### A table of net spin moment per atom, density of states near the Fermi level and Fermi velocity for crystals of three elements

Let me start with what is in the table: 9 crystals of three elements and their net spin moment per atom, density of states near the Fermi level and Fermi velocity, each value from a GPAW calculation with LDA. For the structures, we used ones already relaxed with PBE, a separate method from the one used here.

| crystal | net moment per atom (μB) | DOS within 0.2 eV of the Fermi level (states/eV per atom) | mean Fermi velocity (×10⁵ m/s) |
|---|---|---|---|
| Al2CoRh (P4/mmm) | 0.000 | 0.44 | 3.085 |
| CoNiSi2 (Pmm2) | 0.001 | 0.49 | 3.190 |
| FeCoB2 (Amm2) | 0.181 | 0.67 | 1.996 |
| Zr2TiAl (Heusler) | 0.252 | 1.46 | 1.885 |
| TiMnSb2 (P-3m1) | 0.850 | 0.86 | 3.012 |
| Co2NiRh (Pmm2) | 1.171 | 1.12 | 2.533 |
| MnPtSn (half-Heusler) | 1.210 | 0.67 | 4.797 |
| MnPtSb (half-Heusler) | 1.343 | 0.30 | 6.791 |
| Mn2ZnPt (P4mm) | 1.602 | 0.70 | 2.686 |

Of all the crystals here, MnPtSb gives the highest Fermi velocity, 6.791 ×10⁵ m/s, and Zr2TiAl the lowest Fermi velocity, 1.885 ×10⁵ m/s. As a rough rule in this table, a higher Fermi velocity goes along with a lower density of states near the Fermi level, with some exceptions.

Not every pair fits. With 3.012 ×10⁵ m/s, TiMnSb2 has a higher Fermi velocity than FeCoB2 (1.996 ×10⁵ m/s), and still its density of states near the Fermi level of 0.86 states/eV per atom is higher than that of FeCoB2, 0.67 states/eV per atom. Look also at MnPtSn and Al2CoRh. With 4.797 ×10⁵ m/s against 3.085 ×10⁵ m/s, MnPtSn has the higher Fermi velocity, but its density of states near the Fermi level of 0.67 states/eV per atom is higher than the 0.44 states/eV per atom of Al2CoRh, so this pair breaks the tendency as well.